This table holds calculated surface energy, ionisation energy and minimum direct gap of 9 films that contain germanium. Method: LDA, program: SIESTA 5.4.2.

```json
[
  {"crystal": "GeO2(100)", "crystal structure": "rutile", "film": "9.0 Å", "surface energy (J/m²)": 1.4, "ionisation energy (eV)": 8.6, "minimum direct gap (eV)": 2.004},
  {"crystal": "MgGeO3(001)", "crystal structure": "Pnma", "film": "9.9 Å", "surface energy (J/m²)": 1.7, "ionisation energy (eV)": 7.0, "minimum direct gap (eV)": 1.831},
  {"crystal": "BeGeAs2(11-20)", "crystal structure": "R3m", "film": "3.8 Å", "surface energy (J/m²)": 0.8, "ionisation energy (eV)": 5.5, "minimum direct gap (eV)": 1.325},
  {"crystal": "MgGeAs2(110)", "crystal structure": "I-42d", "film": "8.4 Å", "surface energy (J/m²)": 0.8, "ionisation energy (eV)": 5.2, "minimum direct gap (eV)": 0.860},
  {"crystal": "VGe2Sb(11-20)", "crystal structure": "R3m", "film": "3.6 Å", "surface energy (J/m²)": 0.9, "ionisation energy (eV)": 4.9, "minimum direct gap (eV)": 0.400},
  {"crystal": "Ge2TeS(11-20)", "crystal structure": "R3m", "film": "10.0 Å", "surface energy (J/m²)": 0.5, "ionisation energy (eV)": 4.9, "minimum direct gap (eV)": 0.608},
  {"crystal": "GeSnSe2(110)", "crystal structure": "Cmc2_1", "film": "8.3 Å", "surface energy (J/m²)": 0.4, "ionisation energy (eV)": 4.7, "minimum direct gap (eV)": 0.865},
  {"crystal": "GeTe(11-20)", "crystal structure": "R3m", "film": "4.2 Å", "surface energy (J/m²)": 0.4, "ionisation energy (eV)": 4.6, "minimum direct gap (eV)": 0.653},
  {"crystal": "GeSn2C(11-20)", "crystal structure": "P3m1", "film": "3.9 Å", "surface energy (J/m²)": 0.6, "ionisation energy (eV)": 4.6, "minimum direct gap (eV)": 0.254}
]
```

Of all crystals here, GeO2(100) has the largest minimum direct gap and GeSn2C(11-20) the smallest. Where the ionisation energy is higher, the minimum direct gap is usually larger too. VGe2Sb(11-20) does not fit this trend. Its ionisation energy is higher than that of GeTe(11-20) (4.9 eV against 4.6 eV), yet its minimum direct gap is smaller (0.400 eV against 0.653 eV).